Below are maximum atomic spin moment and maximum gap near the Fermi level for 13 point defects in crystals that contain oxygen. All numbers come from PBEsol calculations run in VASP.

<table>
<tr><th>crystal</th><th>crystal structure</th><th>defect</th><th>max. spin moment of an atom (μB)</th><th>max. gap near the Fermi level (eV)</th></tr>
<tr><td>TiMnO3</td><td>R-3</td><td>Ti vacancy, cell of 39 atoms</td><td>4.237</td><td>0.237</td></tr>
<tr><td>ZnCoO3</td><td>R-3</td><td>Ga-doped, cell of 40 atoms</td><td>0.650</td><td>0.468</td></tr>
<tr><td>MnCr2O4</td><td>spinel</td><td>O vacancy (site 2 of 2), cell of 27 atoms</td><td>4.304</td><td>0.506</td></tr>
<tr><td>SnO2</td><td>rutile</td><td>Sn vacancy, cell of 23 atoms</td><td>0.563</td><td>1.134</td></tr>
<tr><td>GaInO3</td><td>R32</td><td>In vacancy, cell of 39 atoms</td><td>0.394</td><td>1.395</td></tr>
<tr><td>NaSn2BiO6</td><td>R3</td><td>Ga-doped, cell of 30 atoms</td><td>0.160</td><td>1.770</td></tr>
<tr><td>LaAlO3</td><td>Cmcm</td><td>Ge-doped, cell of 30 atoms</td><td>0.272</td><td>2.310</td></tr>
<tr><td>Ga2O3</td><td>Ia-3</td><td>Ga vacancy (site 2 of 2), cell of 39 atoms</td><td>0.246</td><td>2.506</td></tr>
<tr><td>MgO</td><td>rock salt</td><td>close pair of N dopants, cell of 32 atoms</td><td>0.516</td><td>3.266</td></tr>
<tr><td>LaYO3</td><td>P3m1</td><td>La vacancy, +2% biaxial strain in the (0001) plane, cell of 29 atoms</td><td>0.263</td><td>3.968</td></tr>
<tr><td>Y3AlO6</td><td>R3</td><td>Zn-doped, cell of 40 atoms</td><td>0.112</td><td>4.218</td></tr>
<tr><td>Sc2Si2O7</td><td>C2/m</td><td>16.7% Mg</td><td>0.215</td><td>4.421</td></tr>
<tr><td>LaLuSi2O7</td><td>C2</td><td>25% Al</td><td>0.196</td><td>4.533</td></tr>
</table>

Between the Ti vacancy in TiMnO3 (0.237 eV) and LaLuSi2O7 with 25% Al (4.533 eV) lies the whole spread of maximum gap near the Fermi level in this table. Sorting by maximum gap near the Fermi level puts the crystals roughly, but not strictly, in order of falling maximum atomic spin moment.

The La vacancy in LaYO3 and Ga-doped NaSn2BiO6 go against this: the La vacancy in LaYO3 has the larger maximum gap near the Fermi level (3.968 eV against 1.770 eV), yet its maximum atomic spin moment is larger, 0.263 μB against 0.160 μB. Averaged over the 3 crystals that contain lanthanum, the maximum gap near the Fermi level is 3.604 eV, against 1.992 eV for the rest.